# Computed formation energy, shear modulus and bulk modulus: crystals that contain selenium

For 12 crystals that contain selenium, the formation energy, shear modulus and bulk modulus were calculated with PET-OMat-S. The calculations were run in UPET 0.3.1, and the results are collected in the table. Mean atomic masses are taken from the formulas and are not results of the calculations.

<table>
<tr><th>crystal</th><th>formation energy (eV/atom)</th><th>shear modulus (GPa)</th><th>bulk modulus (GPa)</th><th>mean atomic mass (u)</th></tr>
<tr><td>NbBiSe4 (Cm)</td><td>-0.416</td><td>5.9</td><td>14.29</td><td>102.96</td></tr>
<tr><td>Mg3Zn2Hg3Se8 (Cmm2)</td><td>-0.705</td><td>17.8</td><td>45.82</td><td>89.83</td></tr>
<tr><td>Zn2Hg2TeSeS2 (Pm)</td><td>-0.384</td><td>19.0</td><td>48.77</td><td>100.33</td></tr>
<tr><td>SnPb4TeSe4 (R3m)</td><td>-0.509</td><td>20.4</td><td>38.63</td><td>139.10</td></tr>
<tr><td>AlCdSbSe (R3m)</td><td>-0.416</td><td>20.8</td><td>45.32</td><td>85.03</td></tr>
<tr><td>CaMnSeS (R3m)</td><td>-1.232</td><td>28.8</td><td>61.00</td><td>51.51</td></tr>
<tr><td>Ge5Te3Se2 (R-3m)</td><td>-0.120</td><td>30.1</td><td>45.97</td><td>90.39</td></tr>
<tr><td>Zn4BeSe5 (I-4m2)</td><td>-0.711</td><td>30.3</td><td>59.01</td><td>66.54</td></tr>
<tr><td>Ge4Te2SeS (P2/m)</td><td>-0.116</td><td>30.6</td><td>49.25</td><td>82.09</td></tr>
<tr><td>Al2CuAsSe2 (I-4m2)</td><td>-0.567</td><td>31.9</td><td>65.10</td><td>58.40</td></tr>
<tr><td>Al2Se3 (Immm)</td><td>-0.701</td><td>33.1</td><td>50.06</td><td>58.18</td></tr>
<tr><td>Cu2SeS (R-3m)</td><td>-0.069</td><td>36.6</td><td>95.98</td><td>59.53</td></tr>
</table>

The highest bulk modulus in the table is found for Cu2SeS (95.98 GPa), the lowest for NbBiSe4 (14.29 GPa). A tendency can be seen for the bulk modulus to be lower in crystals whose mean atomic mass is higher.

Zn2Hg2TeSeS2 and AlCdSbSe go against this. Although the mean atomic mass of Zn2Hg2TeSeS2 (100.33 u) is higher than that of AlCdSbSe (85.03 u), a higher bulk modulus is obtained for Zn2Hg2TeSeS2: 48.77 GPa against 45.32 GPa. The mean bulk modulus is 63.75 GPa for the 4 crystals that contain sulfur and 45.52 GPa for all others.